### Calculated values of lattice parameter c and volume per atom across crystals with the wurtzite structure

What follows is a table of lattice parameter c and volume per atom for 17 crystals with the wurtzite structure, computed with CP2K 2026.2 at the PBE+D3(BJ) level. The mean atomic mass in the table is not a result of the calculations but follows directly from the chemical formula.

| crystal | c (Å) | volume per atom (Å³) | mean atomic mass (u) |
|---|---|---|---|
| AlAs | 6.578 | 22.8 | 50.95 |
| GeSn | 7.171 | 29.4 | 95.67 |
| CdS | 6.796 | 25.6 | 72.23 |
| GaP | 6.344 | 20.3 | 50.35 |
| CdTe | 7.574 | 34.9 | 120.00 |
| AlSb | 7.154 | 29.2 | 74.37 |
| SnC | 5.869 | 16.3 | 65.36 |
| BP | 5.255 | 11.4 | 20.89 |
| AlP | 6.315 | 20.2 | 28.98 |
| InAs | 7.117 | 28.8 | 94.87 |
| ZnO | 5.281 | 12.2 | 40.69 |
| CuCl | 6.292 | 19.1 | 49.50 |
| BN | 4.207 | 5.9 | 12.41 |
| GaN | 5.230 | 11.7 | 41.87 |
| HgSe | 7.182 | 29.9 | 139.78 |
| LiCl | 6.153 | 19.9 | 21.20 |
| AgCl | 6.698 | 26.6 | 71.66 |

The lattice parameter c ranges from 4.207 Å for BN up to 7.574 Å for CdTe. Looking at the volume per atom and the lattice parameter c side by side, the two tend to increase together: a larger volume per atom mostly comes with a larger lattice parameter c.

One departure from this trend is GaN: its volume per atom of 11.7 Å³ is larger than that of BP (11.4 Å³), yet its lattice parameter c, 5.230 Å, is smaller than the 5.255 Å of BP. The lattice parameter c increases throughout the series BP 5.255 Å, AlP 6.315 Å, GaP 6.344 Å, in which only one element changes, going down its group.